Maximum gap near the Fermi level, substitution energy and distance to the site's neighbours for a set of cadmium-doped crystals

For 12 cadmium-doped crystals, maximum gap near the Fermi level, substitution energy and distance to the site's neighbours were calculated with GPAW at the PBE level, and the results are collected below.

```
crystal,crystal structure,defect,max. gap near the Fermi level (eV),substitution energy (eV),mean distance to neighbours (Å)
Li2S,antifluorite,"Cd-doped, cell of 48 atoms",2.71,3.3,2.729
NaTiCu3Se4,P-43m,"Cd-doped, cell of 36 atoms",0.73,2.3,2.705
Al3As2P,Imm2,"Cd-doped, cell of 30 atoms",1.47,1.6,2.596
RbLi2H3,P-3m1,"Cd-doped, cell of 24 atoms",1.73,1.8,2.336
NaYS2,R-3m,"Cd-doped, cell of 28 atoms",2.09,2.7,2.886
AlCl3,–,"Cd-doped, sheet, cell of 32 atoms",4.84,3.8,2.598
Zn2AlCuSe4,I-42m,"Cd-doped, cell of 32 atoms",0.81,1.4,2.626
Al3InO6,R3,"Cd-doped, cell of 40 atoms",3.34,2.9,2.257
BPO4,I-4,"Cd-doped, cell of 30 atoms",5.08,5.4,2.116
ZnS,P6_3mc,"Cd-doped, cell of 32 atoms",1.93,0.5,2.505
AlIn5P6,Pm,"Cd-doped, cell of 24 atoms",0.72,1.0,2.552
MgZnGe2O6,R3,"Cd-doped, cell of 40 atoms",2.40,3.9,2.270
```

Where the substitution energy is higher, the maximum gap near the Fermi level is usually larger too. For Cd-doped NaTiCu3Se4 and Cd-doped ZnS, things go the other way: Cd-doped NaTiCu3Se4 leads in substitution energy with 2.3 eV against 0.5 eV, but its maximum gap near the Fermi level is smaller, at 0.73 eV compared with 1.93 eV. Defect energies are given for neutral defects, with atoms exchanged with the pure elements.